# Computed change in volume per atom and distance to the site's neighbours for a set of point defects in crystals that contain silicon

This data set lists the change in volume per atom and distance to the site's neighbours of 9 point defects in crystals that contain silicon, all calculated with MACE-MPA-0 in MACE 0.3.16.

```
crystal  crystal structure                      defect  change in volume (%)  mean distance to neighbours (Å)
Y2Si2O7               C2/m                    16.7% Ga                  2.54                           1.8356
Si                 diamond  Cd-doped, cell of 54 atoms                  1.17                           2.5200
WSiGe                 Amm2                    12.5% Sn                  1.55                           2.7545
ThSi                  Pnma  Sc-doped, cell of 32 atoms                 -1.21                           3.0146
SiGeN2O                 Cm  Sb-doped, cell of 35 atoms                  2.24                           1.9839
Si5Ge7                P3m1                       20% P                 -0.39                           2.4345
WSi2                I4/mmm  Sn-doped, cell of 27 atoms                  1.95                           2.6968
Si4GeC5               Imm2                       25% B                 -6.49                           1.7590
Si5SnC6                 Cm                     5.56% B                  1.04                           2.0132
```

There is no evident connection between the change in volume per atom and the distance to the site's neighbours of the crystals listed here.